Using the unnamed code with PBE, we calculated the work function, mean nearest-neighbour distance and density of states near the Fermi level of 20 films that contain silicon. The table summarizes the values.

```
crystal,crystal structure,film,work function (eV),mean nearest-neighbour distance (Å),DOS within 0.2 eV of the Fermi level (states/eV per atom)
Co6MoSi6(10-11),P6/mmm,11.0 Å,4.947,2.33,0.76
Ni6MoSi6(10-11),P6/mmm,11.0 Å,4.942,2.34,0.63
Co2NiSi6(10-10),P-3m1,6.6 Å,4.833,2.29,0.51
TiVCo2Si2(100),Pmn2_1,3.6 Å,4.571,2.30,1.12
Si4Ge2SnC3(11-20),R3m,7.0 Å,4.535,2.05,0.21
CoCuSi4(11-20),R-3m,3.9 Å,4.516,2.33,0.41
TaWSi2GeC(100),–,"8 Å, C at the surface",4.508,2.25,0.53
AlIr3Si2(100),–,"8 Å, Al at the surface",4.493,2.43,0.60
ZrSi2(001),Cmcm,5.5 Å,4.281,2.54,0.52
TiV4Si3(101),I4/mcm,4.2 Å,4.194,2.43,0.96
Hf2W10Si15Ge3(010),–,"12 Å, Hf at the surface",4.112,2.57,0.68
HfTiSi4(110),F222,8.5 Å,4.089,2.54,0.61
CrCoSi2(001),P2_1,9.1 Å,3.921,2.33,0.60
Zr2Ni5Pd5Si5Ge3(100),–,"8 Å, Zr at the surface",3.882,2.39,0.31
Zr2TiTaSi4(100),–,"8 Å, Ta at the surface",3.866,2.51,0.62
LaNi2SiSn(100),I4mm,8.5 Å,3.845,2.44,0.66
VNi2Pd2Si2Ge(010),–,"12 Å, V at the surface",3.808,2.39,0.60
LaZnNiSi(100),Cmmm,6.2 Å,3.720,2.56,0.69
ZrHfSi2(100),–,"11 Å, Zr at the surface",3.597,2.62,0.53
CaSiGe(11-20),R3m,7.8 Å,3.201,2.61,0.36
```

In most cases, a larger mean nearest-neighbour distance goes together with a smaller work function. One exception: ZrSi2(001) has a larger mean nearest-neighbour distance than VNi2Pd2Si2Ge(010) (2.54 Å against 2.39 Å), while the work function of ZrSi2(001) is larger (4.281 eV against 3.808 eV). Averaged over the 5 crystals that contain cobalt, the work function is 4.558 eV, compared with 4.072 eV for the rest.